**Crystals of four elements: minimum optical phonon frequency, bulk modulus and elastic constant C11**

This table contains 10 crystals of four elements and their minimum optical phonon frequency, bulk modulus and elastic constant C11, each calculated with PET-OMat-S in UPET.

```json
[
  {"crystal": "YMgInAu (F-43m)", "min. optical phonon at Γ (cm⁻¹)": 58, "bulk modulus (GPa)": 66, "C11 (GPa)": 79.55},
  {"crystal": "MnZnCo4S8 (F-43m)", "min. optical phonon at Γ (cm⁻¹)": 134, "bulk modulus (GPa)": 89, "C11 (GPa)": 122.38},
  {"crystal": "CoNiRu2Si8 (R3m)", "min. optical phonon at Γ (cm⁻¹)": 64, "bulk modulus (GPa)": 156, "C11 (GPa)": 195.64},
  {"crystal": "ZrTi6CrC4 (P-6m2)", "min. optical phonon at Γ (cm⁻¹)": 18, "bulk modulus (GPa)": 153, "C11 (GPa)": 247.44},
  {"crystal": "CrCuSn2O6 (R3)", "min. optical phonon at Γ (cm⁻¹)": 89, "bulk modulus (GPa)": 147, "C11 (GPa)": 279.87},
  {"crystal": "K2NbBiO6 (P4/mmm)", "min. optical phonon at Γ (cm⁻¹)": -280, "bulk modulus (GPa)": 110, "C11 (GPa)": 291.73},
  {"crystal": "V3Ga2Ni3N2 (P-4m2)", "min. optical phonon at Γ (cm⁻¹)": 73, "bulk modulus (GPa)": 189, "C11 (GPa)": 325.49},
  {"crystal": "ZrTa2Nb2N5 (R3m)", "min. optical phonon at Γ (cm⁻¹)": 75, "bulk modulus (GPa)": 279, "C11 (GPa)": 379.37},
  {"crystal": "ZrTa2Nb2N5 (R-3m)", "min. optical phonon at Γ (cm⁻¹)": 68, "bulk modulus (GPa)": 282, "C11 (GPa)": 393.28},
  {"crystal": "ZrHf3Nb2N6 (P3m1)", "min. optical phonon at Γ (cm⁻¹)": 69, "bulk modulus (GPa)": 253, "C11 (GPa)": 411.47}
]
```

The bulk modulus varies without clear dependence on the minimum optical phonon frequency in this table.

Phonon frequencies listed with a negative sign are imaginary. A structure that has such a mode is not stable in the form considered here.